For 7 crystals that contain indium, the minimum direct gaps given here were calculated with G0W0@PBE, using VASP. The calculations start from structures that had already been relaxed at the PBEsol level. Unlike the other columns, the mean atomic mass is obtained from the formula alone and not from the calculations.

| crystal | structure | mean atomic mass (u) | minimum direct gap (eV) |
|---|---|---|---|
| NaInS2 | R-3m | 50.5 | 3.2 |
| AlGaIn2P4 | P3m1 | 56.3 | 1.6 |
| NaInSe2 | R-3m | 73.9 | 2.2 |
| Sc2GaInN4 | Pmm2 | 41.3 | 2.9 |
| Sc2GaInO6 | R3 | 37.0 | 4.9 |
| Y2GaInO6 | P-6m2 | 45.8 | 4.1 |
| YAl2InO6 | P-3m1 | 35.4 | 4.8 |

The mean atomic mass and the minimum direct gap tend to move in opposite directions: where the mean atomic mass is higher, the minimum direct gap is mostly smaller. An exception is NaInS2 compared with Sc2GaInN4: its mean atomic mass is higher, 50.5 u against 41.3 u, yet its minimum direct gap, 3.2 eV, is larger than the 2.9 eV of Sc2GaInN4.

Among the crystals listed, Sc2GaInO6 has the largest minimum direct gap, at 4.9 eV, and AlGaIn2P4 the smallest, at 1.6 eV. A mean minimum direct gap of 4.6 eV is found for the 3 entries that contain oxygen, compared with 2.5 eV for the rest of the table.